### Crystals of space group Fd-3m that contain oxygen and their calculated lattice parameter a and effective electron mass

For each of 10 crystals of space group Fd-3m that contain oxygen, the workflow calculated the lattice parameter a and effective electron mass with PBEsol, using Quantum ESPRESSO. The results are collected in the following table.

| crystal | a (Å) | electron mass (mₑ) |
|---|---|---|
| La2Zr2O7 | 10.7413 | 0.951 |
| Nb2Pb2O7 | 10.6861 | 0.899 |
| La2Pt2O7 | 10.4851 | 1.196 |
| La2Ti2O7 | 10.3718 | 0.892 |
| Y2Ti2O7 | 10.0501 | 0.847 |
| RbGaO2 | 8.3606 | 0.310 |
| TiO2 | 8.3380 | 0.921 |
| RbAlO2 | 8.0492 | 0.381 |
| KAlO2 | 8.0109 | 0.435 |
| SiO2 | 7.4350 | 0.591 |

The largest effective electron mass in this set belongs to La2Pt2O7 (1.196 mₑ), and the smallest effective electron mass belongs to RbGaO2 (0.310 mₑ). In general, a larger lattice parameter a goes along with a larger effective electron mass in these crystals, with some exceptions.

The tendency does not hold for RbGaO2 and SiO2. Here the crystal with the larger lattice parameter a is RbGaO2 (8.3606 Å against 7.4350 Å), but the effective electron mass of RbGaO2 (0.310 mₑ) is smaller than that of SiO2 (0.591 mₑ). The crystals RbGaO2 and TiO2 have nearly the same lattice parameter a (8.3606 Å and 8.3380 Å) but clearly different values of effective electron mass, 0.310 mₑ and 0.921 mₑ respectively.